# Computed values for crystals of space group P-3m1: Debye temperature, elastic constant C12, elastic constant C13 and Young's modulus

We look at 18 crystals of space group P-3m1 in this table. The columns hold the Debye temperature, elastic constant C12, elastic constant C13 and Young's modulus. Every value was calculated with MACE using MACE-MPA-0.

```
crystal,elastic Debye temperature (K),C12 (GPa),C13 (GPa),Young's modulus (GPa)
Ba3Nb2PbO9,347,63.4,65.0,115.94
Mg2GeO4,567,72.6,56.8,145.65
TiSiO4,466,82.8,86.2,75.32
ZrMoN2,555,178.9,224.7,291.16
Nb2SiN3,678,255.9,153.6,353.61
Pb6Te5Se,165,22.0,30.3,52.87
Hf2GeO6,487,158.5,192.7,250.52
LaYAl2O6,388,137.7,133.7,98.52
VWN2,591,310.2,232.3,425.54
VWAs2,452,105.9,161.3,298.67
Ta3Nb3B4C2,618,174.0,205.8,469.79
BaMg2Bi2,188,21.9,22.7,49.98
TiNb2N3,600,198.8,258.5,300.60
Mg3AsP,274,60.0,32.6,39.61
Zr2GeO6,533,161.9,185.9,200.63
HfTa2C3,592,193.5,217.8,561.63
TaNbC,421,165.5,171.6,276.99
TiNbC2,649,170.4,176.4,302.57
```

There is a trend here. As the Young's modulus goes up, the elastic constant C12 tends to go up too. Expect some exceptions. Not every pair follows the trend. For VWAs2 the Young's modulus is 298.67 GPa and the elastic constant C12 is 105.9 GPa. For Zr2GeO6 they are 200.63 GPa and 161.9 GPa. So VWAs2 has the higher Young's modulus, but its elastic constant C12 is lower. In this table, 3 crystals contain tantalum. Their mean Young's modulus is 436.14 GPa. The remaining crystals average 200.08 GPa. In this set, HfTa2C3 has the highest Young's modulus: 561.63 GPa. Mg3AsP lies at the other end, with 39.61 GPa. A word of caution. These calculations do not show whether a crystal can be made. Some of the crystals here exist only on paper.